Crystals that contain silicon: calculated mean nearest-neighbour distance and formation energy

The table below lists the mean nearest-neighbour distance and formation energy of 11 crystals that contain silicon, which I calculated with OFR2 in VASP. The column with the mean atomic mass comes from the formula alone.

| crystal | structure | mean atomic mass (u) | mean nearest-neighbour distance (Å) | formation energy (eV/atom) |
|---|---|---|---|---|
| SnSiO4 | P4_122 | 35.13 | 1.7100 | −1.901 |
| Nb4Co4SiGe3 | P-43m | 71.11 | 2.4295 | −0.605 |
| CoSi | P2_13 | 43.51 | 2.2947 | −0.581 |
| CoNiPtSi6 | P3m1 | 53.47 | 2.3087 | −0.423 |
| CoNiRuSi6 | P3m1 | 43.02 | 2.3133 | −0.378 |
| Mo3Si | Pm-3n | 78.98 | 2.5078 | −0.312 |
| Be2SiGeAs2P2 | P1 | 41.32 | 2.2176 | −0.293 |
| Be2SiGeAs4 | I-4 | 52.30 | 2.2853 | −0.233 |
| Cu2HgSiTe4 | I-42m | 108.27 | 2.5810 | −0.119 |
| Ag2HgSiTe4 | I-42m | 119.35 | 2.6277 | −0.097 |
| Re3Si | Pm-3n | 146.68 | 2.4859 | 0.250 |

Of all entries, Re3Si shows the highest formation energy (0.250 eV/atom), while SnSiO4 shows the lowest formation energy (−1.901 eV/atom). Sorting the table by mean atomic mass puts most crystals in a similar order by formation energy, so a higher mean atomic mass usually means a higher formation energy. One exception is Nb4Co4SiGe3: its mean atomic mass is higher than that of Be2SiGeAs2P2 (71.11 u against 41.32 u), yet its formation energy is lower (−0.605 eV/atom against −0.293 eV/atom). These calculations do not show whether all of these crystals can be made. Some of them exist only on paper.